### Table of maximum atomic spin moment, degree of spin polarisation near the Fermi level and Fermi velocity for crystals with the Heusler structure that contain ruthenium

Below are calculated maximum atomic spin moment, degree of spin polarisation near the Fermi level and Fermi velocity for 8 crystals with the Heusler structure that contain ruthenium. Method: LDA, program: FLEUR. All structures come from an earlier relaxation with PBEsol. The mean atomic mass is simply taken from each formula and isn't part of the calculated results.

| crystal | max. spin moment of an atom (μB) | degree of spin polarisation (%) | mean atomic mass (u) | mean Fermi velocity (×10⁵ m/s) |
|---|---|---|---|---|
| Co2RuSi | 1.162 | 56.43 | 61.76 | 1.8 |
| ZnFe2Ru | 2.310 | 30.13 | 69.53 | 1.7 |
| VFeRu2 | 2.724 | 12.15 | 77.23 | 2.9 |
| GaFe2Ru | 1.920 | 19.86 | 70.62 | 2.0 |
| CrAlRu2 | 0.975 | 75.82 | 70.28 | 2.0 |
| CdFe2Ru | 2.589 | 55.65 | 81.29 | 1.6 |
| TaFeRu2 | 3.037 | 13.23 | 109.73 | 3.0 |
| Fe2RuPb | 2.084 | 43.91 | 104.99 | 2.4 |

Maximum atomic spin moment and degree of spin polarisation near the Fermi level tend to move in opposite directions here. The crystals with a larger maximum atomic spin moment mostly show a lower degree of spin polarisation near the Fermi level. CdFe2Ru and GaFe2Ru go against this. CdFe2Ru has the larger maximum atomic spin moment of the two (2.589 μB against 1.920 μB), yet its degree of spin polarisation near the Fermi level is higher: 55.65 % against 19.86 %. CrAlRu2 has the highest degree of spin polarisation near the Fermi level in the table at 75.82 %, and VFeRu2 the lowest at 12.15 %.